The table below lists the formation energy and mean nearest-neighbour distance of 10 crystals of space group R-3m. All values were calculated with PBEsol using VASP.

| crystal | formation energy (eV/atom) | mean nearest-neighbour distance (Å) |
|---|---|---|
| Sn4TeSe3 | -0.404 | 3.00 |
| Zr5Al2C3 | -0.773 | 2.42 |
| Ag2HCl | -0.063 | 2.33 |
| CoCu5 | 0.588 | 2.35 |
| NaN3 | -0.190 | 1.51 |
| Au3Pd3Sn2 | -0.274 | 2.74 |
| Mn2TeSe | -0.130 | 2.68 |
| CuPdO2 | -0.503 | 1.95 |
| Zr3TiO8 | -3.356 | 2.13 |
| SrLi4P2 | -0.848 | 2.59 |

For these crystals the formation energy does not follow the mean nearest-neighbour distance in any clear way. The formation energy of CoCu5, 0.588 eV/atom, is the highest in the table, while that of Zr3TiO8, -3.356 eV/atom, is the lowest.